Crystals that contain zinc: calculated Young's modulus and band gap

For 18 crystals that contain zinc, the Young's modulus and band gap were calculated with r2SCAN, using the unnamed code. The results are given in the following table.

```
crystal              Young's modulus (GPa)  band gap (eV)
HfZn3Al2Ga (C2/m)                    134.9           0.00
HfZn2 (cubic Laves)                  172.5           0.00
ZnFeCo2 (Heusler)                    188.9           0.00
La4Mg3Zn (Im-3m)                      55.5           0.00
NaScZn4As4 (P2/m)                    102.7           0.20
ZnHgSe2 (P6_3mc)                      52.5           0.26
Zn2Cd3Hg3Se8 (Cmm2)                   46.9           0.48
ZnCdHgTe3 (P3m1)                      43.2           0.49
ZnGeAs2 (I-42d)                      109.0           0.60
Zn2HgTe3 (P6_3mc)                     51.8           0.69
Zn3TeS2 (P3m1)                        80.2           0.77
Zn2Ge2SbP3 (C2)                      117.3           1.01
ZnO (zinc blende)                    112.9           1.13
ZnGa2SiAs4 (I-42m)                   118.9           1.28
Mg2ZnCdO4 (P3m1)                     100.5           1.47
Zn2CdS3 (P6_3mc)                      70.6           2.04
ZnCr2O4 (I4_1/amd)                   206.1           2.35
MgZnGe2O6 (R3)                       229.8           3.81
```

Within this set of crystals, the Young's modulus and the band gap showed no clear connection. The 4 crystals that contain oxygen had a mean band gap of 2.19 eV, against 0.56 eV for the others.